For 8 crystals that contain cobalt I computed the maximum atomic spin moments with PBEsol+U in VASP, and the results are collected in the table below. The crystal structures were relaxed beforehand with r2SCAN. The mean atomic mass column comes straight from the chemical formula rather than from the calculations.

```
crystal             mean atomic mass (u)  max. spin moment of an atom (μB)
TiCoF6 (P4/mmm)                       28                             2.876
TiCoO3 (R-3)                          31                             2.734
Na2CoSnO4 (C2/m)                      36                             2.759
TiCo2SnO6 (R3)                        38                             2.739
CsLiCoF4 (P4/mmm)                     39                             2.729
CoSnO3 (R-3)                          45                             2.742
La2TiCoO6 (Fm-3m)                     48                             2.678
CsCoCl3 (P6_3/mmc)                    60                             2.633
```

TiCoF6 has the largest maximum atomic spin moment in the table at 2.876 μB, while CsCoCl3 has the smallest at 2.633 μB. On the whole, a larger maximum atomic spin moment goes along with a lower mean atomic mass in this set.

The trend breaks for CoSnO3 relative to TiCoO3, where a larger maximum atomic spin moment (2.742 μB rather than 2.734 μB) comes with a mean atomic mass that is higher, namely 45 u rather than 31 u. Despite a very similar maximum atomic spin moment, 2.734 μB and 2.742 μB, the mean atomic mass of TiCoO3 (31 u) is clearly different from that of CoSnO3 (45 u).